For 10 point defects in crystals that contain gallium, the maximum atomic spin moment and distance to the site's neighbours were computed at the r2SCAN level with VASP 6.6.1. The table gives the results.

```
crystal	crystal structure	defect	max. spin moment of an atom (μB)	mean distance to neighbours (Å)
MnGa2S4	I-4	Pb-doped, cell of 35 atoms	4.381	2.668
AlGa5N6	R3	10% Fe	3.903	1.972
GaN	zinc blende	12.5% Cr	2.857	1.959
Ga2O3	R-3c	16.7% N	0.574	2.050
GaCuSe2	I-42d	12.5% Hf	0.451	2.547
Al3GaO6	R3	8.33% Sn	0.347	2.164
YGa2InN4	I-4	Ca-doped, cell of 32 atoms	0.168	2.325
YGa2N3	P3m1	Zn-doped, cell of 24 atoms	0.167	2.076
GaAl3N4	Pm	O-doped, cell of 32 atoms	0.128	1.980
ScGaCu2O4	P-3m1	Hg-doped, cell of 32 atoms	0.094	2.291
```

Of all entries, Pb-doped MnGa2S4 has the largest distance to the site's neighbours, 2.668 Å, and GaN with 12.5% Cr the smallest, 1.959 Å. The distance to the site's neighbours and the maximum atomic spin moment show no clear relation in this table.

With distances to the site's neighbours of 1.972 Å and 1.980 Å, AlGa5N6 with 10% Fe and O-doped GaAl3N4 are close in distance to the site's neighbours. Their maximum atomic spin moments differ clearly, at 3.903 μB and 0.128 μB. Crystals that contain nitrogen (5 in the table) reach a mean distance to the site's neighbours of 2.062 Å, compared with 2.344 Å for the rest.